# Computed values of band gap and mean nearest-neighbour distance for sheets that contain platinum

The table below lists the band gap and mean nearest-neighbour distance of 9 sheets that contain platinum, as I calculated them with PBEsol in SIESTA.

```
crystal,band gap (eV),mean nearest-neighbour distance (Å)
PtS2,1.79,2.384
CoPtBr4,0.00,2.541
Pt3TeSe5,1.20,2.544
PtTeSe,0.91,2.604
Pt6TeSe10S,1.21,2.501
Pt4Te4Se3S,0.86,2.557
Pt2Te2SeS,0.81,2.537
Pt4Te4SeS3,0.79,2.530
PtTeS,0.71,2.524
```

There is no clear tendency linking the band gap with the mean nearest-neighbour distance among these crystals. In this table the largest mean nearest-neighbour distance belongs to PtTeSe, with 2.604 Å, and the smallest mean nearest-neighbour distance to PtS2, with 2.384 Å.